## Density, formation energy and lattice parameter a in crystals of space group P3m1 that contain carbon

I calculated the density, formation energy and lattice parameter a of 16 crystals of space group P3m1 that contain carbon with PBE, using CP2K 2026.2, and the table lists the results.

```
crystal      density (g/cm³)  formation energy (eV/atom)  a (Å)
HfTaCN                  13.7                       -0.83   3.06
TaCrWC                  13.6                        0.02   3.01
AlWCO                    8.4                       -0.66   3.01
TaGaC2                   8.3                        0.28   3.41
GePb3C2                  8.2                        1.17   4.03
Zr3Mo3C2N4               7.6                       -0.65   3.05
GeSnPbC                  7.2                        0.81   3.52
Ti3Mo3C2N4               6.9                       -0.81   2.93
TiNbC                    6.2                       -0.58   3.09
Ti3Nb3Al2C4              5.5                       -0.74   3.12
HfSi5Ge3C3               5.2                        0.14   3.03
Si2GeSnC2                4.7                        0.41   3.53
Si3Ge4C                  4.1                        0.34   3.80
Si7GeSnC7                4.0                        0.17   3.21
Si2GeC3                  4.0                        0.14   3.15
NbSi4C5                  3.9                       -0.08   3.14
```

No crystal here exceeds the lattice parameter a of GePb3C2, which is 4.03 Å, and none falls below that of Ti3Mo3C2N4, which is 2.93 Å. I see a general tendency for the lattice parameter a to be larger in crystals whose formation energy is higher.

TaCrWC has a higher formation energy than Ti3Nb3Al2C4 (0.02 eV/atom against -0.74 eV/atom), yet its lattice parameter a is smaller: 3.01 Å against 3.12 Å. I also find the tendency broken by AlWCO and HfTaCN. The formation energy of AlWCO is higher, -0.66 eV/atom compared with -0.83 eV/atom for HfTaCN, but its lattice parameter a is smaller, at 3.01 Å against 3.06 Å. Averaged over the 7 crystals that contain germanium, the lattice parameter a comes to 3.47 Å, against 3.09 Å for the rest.